### Fermi velocity, formation energy and net spin moment per atom for crystals of three elements

Below are the Fermi velocity, formation energy and net spin moment per atom of 6 crystals of three elements, as calculated using MS2 in VASP.

| crystal | structure | mean Fermi velocity (×10⁵ m/s) | formation energy (eV/atom) | net moment per atom (μB) |
|---|---|---|---|---|
| ZrCrN2 | P4/mmm | 6.03 | -1.2294 | 0.7 |
| Co2AgIr | P4/mmm | 4.32 | 0.2104 | 1.3 |
| HfCoSi | half-Heusler | 2.60 | -0.4901 | 0.3 |
| CdNi2Ru | Heusler | 2.58 | 0.3316 | 0.6 |
| CoMoSi | half-Heusler | 2.10 | -0.0841 | 0.3 |
| NbCrN2 | P-6m2 | 1.86 | -0.7191 | 0.2 |

- Crystals whose Fermi velocity is higher mostly show a larger net spin moment per atom as well.
- This does not hold for every pair. ZrCrN2 has the higher Fermi velocity (6.03 ×10⁵ m/s against 4.32 ×10⁵ m/s for Co2AgIr), yet its net spin moment per atom is smaller: 0.7 μB against 1.3 μB.
- Of the crystals listed, Co2AgIr has the largest net spin moment per atom (1.3 μB) and NbCrN2 the smallest (0.2 μB).